Lattice parameter c, volume per atom and formation energy for a set of crystals of space group P31m that contain boron: calculated values

The following table contains 7 crystals of space group P31m that contain boron. For each, the lattice parameter c, volume per atom and formation energy were computed with PET-OMAD-S in UPET. Whether all of these crystals can actually be prepared is not determined by the calculations, and several of them exist only on paper.

| crystal | c (Å) | volume per atom (Å³) | formation energy (eV/atom) |
|---|---|---|---|
| B6SbP2N3 | 5.05 | 9.555 | 0.01 |
| B6Sb2PN3 | 5.23 | 10.591 | 0.35 |
| Al2In3BN6 | 5.34 | 11.976 | -0.43 |
| AlIn3B2N6 | 5.26 | 11.153 | -0.19 |
| Ti3Ta3Si2B | 6.64 | 14.681 | -0.65 |
| B6AsP2N3 | 4.93 | 8.988 | -0.22 |
| B6PN5 | 4.41 | 6.794 | -0.89 |

Of the crystals in the table, Ti3Ta3Si2B has the largest lattice parameter c at 6.64 Å, and B6PN5 the smallest at 4.41 Å. Sorted by lattice parameter c, the crystals appear in exactly the same order as when sorted by volume per atom.